We calculated the mean nearest-neighbour distance, density and formation energy of 11 crystals that contain oxygen. The method was MACE-MPA-0. The program was MACE. The results are collected in the table below. One column is different from the others. The mean atomic mass comes from the formula, not from the calculations.

```
crystal,structure,mean nearest-neighbour distance (Å),density (g/cm³),formation energy (eV/atom),mean atomic mass (u)
CsInO2,P6_3/mmc,2.4750,6.585,-1.5320,70
GaAg2BiO4,P-3m1,2.1322,7.480,-1.0054,70
ZnBi2O6,Pmn2_1,2.1163,7.569,-1.0039,64
Ca4Se3O,Pm-3m,2.8809,3.587,-2.0481,52
Ba3ZrTi2O9,P4mm,2.1628,5.872,-3.2590,50
K2TaNbO6,C2,2.1280,4.490,-2.6279,45
ScGa4In3O12,C2/m,2.0086,6.028,-2.1128,43
Zn4SO3,P-43m,2.0623,5.069,-1.3194,43
ZrHfTi2O8,C2/m,2.0046,5.767,-3.3548,41
CaZn3O4,R3m,2.0308,4.524,-1.8408,38
AlPO4,P2_1,1.5689,2.062,-2.8370,20
```

There is a tendency in the table. Crystals with a higher mean atomic mass generally show a larger mean nearest-neighbour distance. It holds for most crystals, but not necessarily for all. Take GaAg2BiO4 and Ca4Se3O as a counterexample. Their mean atomic mass values are 70 u and 52 u. Their mean nearest-neighbour distance values are 2.1322 Å and 2.8809 Å. So GaAg2BiO4 has the higher mean atomic mass, but its mean nearest-neighbour distance is smaller. Let us start with the mean nearest-neighbour distance. Ca4Se3O has the largest mean nearest-neighbour distance in the table, at 2.8809 Å. AlPO4 has the smallest, at 1.5689 Å.